# Screening of crystals that contain oxygen: maximum atomic spin moment and band gap

This table reports calculated maximum atomic spin moment and band gap for 9 crystals that contain oxygen. All values come from PBEsol+U calculations performed in Quantum ESPRESSO. The calculations were performed on structures that had been relaxed with PBE beforehand.

| crystal | structure | max. spin moment of an atom (μB) | band gap (eV) |
|---|---|---|---|
| YFeO3 | R3c | 3.83 | 2.67 |
| NiO | R-3m | 1.63 | 2.66 |
| TiMnO3 | R3c | 4.10 | 2.08 |
| LiTiFeO4 | Imm2 | 3.82 | 2.00 |
| Cr3FeO6 | R3 | 3.83 | 1.76 |
| Ba3SrMn4O12 | P-3m1 | 2.88 | 0.53 |
| Ba3CaMn4O12 | P-3m1 | 2.87 | 0.53 |
| MgMnSO | Cm | 4.15 | 0.52 |
| Ba3Mn4PbO12 | P-3m1 | 2.89 | 0.31 |

- No clear relation between band gap and maximum atomic spin moment is apparent in this table.
- With band gap values of 0.53 eV and 0.52 eV, Ba3SrMn4O12 and MgMnSO are almost indistinguishable in this respect, whereas their maximum atomic spin moment values, 2.88 μB and 4.15 μB, are clearly distinct.
- With a maximum atomic spin moment of 4.15 μB, MgMnSO stands at the top of the set. NiO stands at the bottom, with 1.63 μB.